The mean nearest-neighbour distance and minimum optical phonon frequency tabulated here were calculated for 9 crystals of space group P3m1. The calculations used PBEsol and were run in VASP 6.6.1.

```
crystal,mean nearest-neighbour distance (Å),min. optical phonon at Γ (cm⁻¹)
Zn2HgTe3,2.6580,23.9
LaAlAsP,2.5473,24.0
Al3GaSb4,2.6613,38.0
AlAgSe2,2.5361,52.5
Mg3BiSb,2.9129,65.3
AlSbAs2,2.6541,82.0
HfMoC,2.1673,130.2
Si2SnC3,1.9162,130.7
CaGaSnH,2.1416,133.6
```

Of the crystals listed, CaGaSnH has the highest minimum optical phonon frequency, at 133.6 cm⁻¹, and Zn2HgTe3 the lowest minimum optical phonon frequency, at 23.9 cm⁻¹. There is a general tendency for the mean nearest-neighbour distance to be smaller where the minimum optical phonon frequency is higher, although the pattern is not strict. Mg3BiSb and LaAlAsP illustrate an exception: the minimum optical phonon frequency of Mg3BiSb (65.3 cm⁻¹) is higher than that of LaAlAsP (24.0 cm⁻¹), but the mean nearest-neighbour distance of Mg3BiSb (2.9129 Å) is larger than that of LaAlAsP (2.5473 Å).